The table holds calculated density and Fermi velocity of 11 crystals that contain nickel. Method: PBEsol. Program: GPAW. The mean atomic mass follows directly from the formula. It was not calculated.

| crystal | structure | density (g/cm³) | mean atomic mass (u) | mean Fermi velocity (×10⁵ m/s) |
|---|---|---|---|---|
| NiRhRu2 | P3m1 | 11.790 | 90.94 | 3.4 |
| HfNbNi2 | P4/mmm | 10.918 | 97.20 | 3.1 |
| CoNiCuRu | I-4m2 | 10.367 | 70.56 | 2.1 |
| InNiAg2 | P3m1 | 9.854 | 97.31 | 5.4 |
| InNi2Sb | P4/mmm | 9.413 | 88.49 | 5.2 |
| NbInNi2 | P4/mmm | 9.150 | 81.28 | 3.1 |
| VNi3 | I4/mmm | 8.710 | 56.76 | 2.7 |
| NiH | rock salt | 8.001 | 29.85 | 4.3 |
| AlNi2Cu | Pmm2 | 7.593 | 51.98 | 3.9 |
| ZnNiSe2 | R-3m | 7.111 | 70.50 | 5.3 |
| NiSi | NiAs type | 5.763 | 43.39 | 7.2 |

NiRhRu2 has the highest density in the table, 11.790 g/cm³. The lowest density belongs to NiSi, with 5.763 g/cm³. Crystals with a higher density mostly have a higher mean atomic mass as well.

NiRhRu2 does not follow this. Its density is higher than that of InNiAg2, 11.790 g/cm³ against 9.854 g/cm³. Yet its mean atomic mass is lower: 90.94 u against 97.31 u. Density is mean atomic mass divided by volume per atom. For InNiAg2 the mean atomic mass is higher than for NiRhRu2. But the volume per atom is 16.398 Å³ against 12.808 Å³. The larger volume makes InNiAg2 the less dense crystal. CoNiCuRu and InNi2Sb likewise do not follow the tendency. For CoNiCuRu, the density is 10.367 g/cm³. For InNi2Sb, it is 9.413 g/cm³. The mean atomic mass is 70.56 u for CoNiCuRu and 88.49 u for InNi2Sb. So CoNiCuRu has the higher density, but its mean atomic mass is lower. The atoms of InNi2Sb are heavier than those of CoNiCuRu. Yet InNi2Sb is less dense. The reason is volume. The volume per atom is 15.610 Å³ for InNi2Sb and 11.302 Å³ for CoNiCuRu. Density equals mean atomic mass divided by volume per atom.